Crystals that contain oxygen: formation energy and volume per atom

The formation energy and volume per atom of 13 crystals that contain oxygen were calculated with MACE-MPA-0+D3(BJ), using MACE, and are given in the table.

| crystal | structure | formation energy (eV/atom) | volume per atom (Å³) |
|---|---|---|---|
| ZrSi2O6 | C222 | -2.9990 | 17.25 |
| BaSrZr2O6 | Amm2 | -3.4509 | 14.87 |
| Nb2O5 | Pmmn | -2.6982 | 14.49 |
| Sr2ZrHfO6 | P4/mmm | -3.5210 | 14.26 |
| TaNbO5 | P2_1/m | -2.8543 | 14.25 |
| BeCd3O4 | P3m1 | -1.3466 | 13.96 |
| Hf3N2O3 | Cmcm | -2.9274 | 13.95 |
| NbAsO4 | Pnna | -2.1159 | 13.80 |
| Mg3CdO4 | Cm | -2.3920 | 12.90 |
| KNaTaNbO6 | R3m | -2.7411 | 12.87 |
| ScNbO4 | Cmmm | -3.1679 | 12.09 |
| SrCaTi2O6 | I-42m | -3.3742 | 11.64 |
| YAl2BiO6 | I-42m | -2.9201 | 10.55 |

BeCd3O4 has the highest formation energy at -1.3466 eV/atom. Sr2ZrHfO6 has the lowest formation energy at -3.5210 eV/atom. Between volume per atom and formation energy the table shows no evident link. BeCd3O4 and Hf3N2O3 have nearly equal volume per atom (13.96 Å³, 13.95 Å³) but clearly different formation energy (-1.3466 eV/atom, -2.9274 eV/atom).